We collect here the outward shift of the neighbours and maximum shift of a host atom of 9 point defects in crystals that contain zinc. Each value was computed with SevenNet-0 using SevenNet.

```
crystal    crystal structure                                                                                      defect  mean outward shift of neighbours (Å)  max. shift of a host atom (Å)
MgZn2O3                I-4m2                                                                Mg vacancy, cell of 29 atoms                                 0.289                          0.290
Zn3BeO4                I-42m                                                                Be vacancy, cell of 31 atoms                                 0.226                          0.227
Mn2ZnO4             I4_1/amd                                                                Zn vacancy, cell of 27 atoms                                 0.205                          0.373
Y2ZnRh                P4/mmm                                                                Rh vacancy, cell of 31 atoms                                 0.031                          0.106
MgZn3O4                I-42m  Mg-on-Zn antisite (site 1 of 2), +2.4% biaxial strain in the (001) plane, cell of 32 atoms                                −0.019                          0.019
ZnCdGe2O6                 R3                                                                Cd vacancy, cell of 39 atoms                                −0.025                          0.869
Mg2ZnCdO4               R-3m                                                         Mg-on-Cd antisite, cell of 32 atoms                                −0.124                          0.126
ZnCdTeSe                  Cm                                           Zn-on-Cd antisite (site 2 of 3), cell of 24 atoms                                −0.129                          0.175
MgZn5O6                   R3                                                   O vacancy (site 3 of 4), cell of 23 atoms                                −0.211                          0.238
```

- At 0.289 Å, the outward shift of the neighbours of the Mg vacancy in MgZn2O3 is the largest in the set. At −0.211 Å, that of the O vacancy in MgZn5O6 is the smallest.
- Within this table, the outward shift of the neighbours and the maximum shift of a host atom show no evident correlation.
- A mean outward shift of the neighbours of −0.093 Å is found for the 3 crystals that contain cadmium. The other crystals give a mean of 0.087 Å.